# Table of change in volume per atom and distance to the site's neighbours for point defects in crystals that contain silicon

11 point defects in crystals that contain silicon were calculated with PET-MAD-S 1.6 in UPET 0.3.1. The table gives their change in volume per atom and distance to the site's neighbours.

```json
[
  {"crystal": "PtSi", "crystal structure": "Pnma", "defect": "6.25% Ga", "change in volume (%)": 0.2, "mean distance to neighbours (Å)": 2.666},
  {"crystal": "AlCo2Si2", "crystal structure": "P-3m1", "defect": "In-doped, cell of 45 atoms", "change in volume (%)": 1.9, "mean distance to neighbours (Å)": 2.661},
  {"crystal": "Cr3Si", "crystal structure": "Pm-3n", "defect": "Cu-doped, cell of 32 atoms", "change in volume (%)": 0.3, "mean distance to neighbours (Å)": 2.626},
  {"crystal": "SiGeSn2", "crystal structure": "Pmm2", "defect": "25% As", "change in volume (%)": -3.6, "mean distance to neighbours (Å)": 2.608},
  {"crystal": "SiGe2Sn", "crystal structure": "P3m1", "defect": "In-doped, cell of 36 atoms", "change in volume (%)": -0.2, "mean distance to neighbours (Å)": 2.581},
  {"crystal": "Si5Ge", "crystal structure": "C2/m", "defect": "As-doped, cell of 36 atoms", "change in volume (%)": -0.1, "mean distance to neighbours (Å)": 2.449},
  {"crystal": "SiO2", "crystal structure": "Ibam", "defect": "4.17% Se", "change in volume (%)": 8.0, "mean distance to neighbours (Å)": 2.222},
  {"crystal": "NbSi2C3", "crystal structure": "P3m1", "defect": "5.56% B", "change in volume (%)": 0.5, "mean distance to neighbours (Å)": 2.070},
  {"crystal": "Si3GeC2", "crystal structure": "I-4m2", "defect": "Ga-doped, cell of 30 atoms", "change in volume (%)": 1.0, "mean distance to neighbours (Å)": 2.065},
  {"crystal": "W2Si3C5", "crystal structure": "P3m1", "defect": "20% N", "change in volume (%)": -1.9, "mean distance to neighbours (Å)": 2.032},
  {"crystal": "TaSiC2", "crystal structure": "R3m", "defect": "N-doped, cell of 28 atoms", "change in volume (%)": -0.9, "mean distance to neighbours (Å)": 1.981}
]
```

Of all entries, SiO2 with 4.17% Se reaches the largest change in volume per atom (8.0 %), while SiGeSn2 with 25% As has the smallest (-3.6 %). Knowing the change in volume per atom of an entry says little about its distance to the site's neighbours in this table.